## Crystals that contain oxygen: effective electron mass, minimum direct gap, birefringence and refractive index

Calculated values of effective electron mass, minimum direct gap, birefringence and refractive index are given below for 7 crystals that contain oxygen. All were obtained with EV93 using VASP. The crystal structures were relaxed beforehand with r2SCAN.

| crystal | electron mass (mₑ) | minimum direct gap (eV) | birefringence, extraordinary less ordinary index | long-wavelength refractive index |
|---|---|---|---|---|
| Ti2SiGeO8 (I-4m2) | 3.979 | 2.8 | -0.02 | 2.40 |
| Sc2CuAgO4 (P-6m2) | 0.847 | 2.4 | -0.12 | 2.37 |
| Al2CuAgO4 (P-6m2) | 0.731 | 2.0 | -0.19 | 2.34 |
| La2CdSiO6 (R-3) | 0.979 | 4.3 | -0.07 | 2.18 |
| LaCuO2 (P6_3/mmc) | 1.021 | 2.7 | -0.11 | 2.16 |
| Ca3Ta2O8 (R-3m) | 0.504 | 4.9 | 0.05 | 1.86 |
| Sr3Ta2O8 (R-3m) | 0.470 | 5.0 | 0.04 | 1.84 |

The largest effective electron mass in the table is found for Ti2SiGeO8 (3.979 mₑ), the smallest for Sr3Ta2O8 (0.470 mₑ). Crystals with a larger effective electron mass tend to have a higher refractive index as well. An exception is formed by LaCuO2 and Sc2CuAgO4: the effective electron mass of LaCuO2 (1.021 mₑ) is larger than that of Sc2CuAgO4 (0.847 mₑ), yet its refractive index (2.16) is lower than that of Sc2CuAgO4 (2.37). Calculations of this kind do not show whether all of these crystals can be made. Some of them exist only on paper.